We calculated the effective hole mass, effective electron mass and band gap of 6 crystals of space group Fm-3m that contain fluorine with PBE, using CP2K 2026.2, and list them in the following table. Mean atomic masses follow directly from the formulas and are not calculation results.

```
crystal    mean atomic mass (u)  hole mass (mₑ)  electron mass (mₑ)  band gap (eV)
AsF3                       33.0            1.66                0.44          2.145
YF3                        36.5            2.53                0.90          5.727
BiF3                       66.5            2.22                0.55          3.643
Cs2SrPbF6                  67.5            1.16                0.98          4.856
Tl3IrF6                    91.9            7.18                0.48          1.214
Tl3BiF6                    93.6            0.39                0.80          1.766
```

The largest band gap in the table belongs to YF3 (5.727 eV), the smallest band gap to Tl3IrF6 (1.214 eV). Across the table, a larger band gap and a larger effective electron mass generally occur together. Exceptions exist. One is AsF3, whose band gap of 2.145 eV is larger than the 1.214 eV of Tl3IrF6, while its effective electron mass of 0.44 mₑ is smaller than the 0.48 mₑ of Tl3IrF6.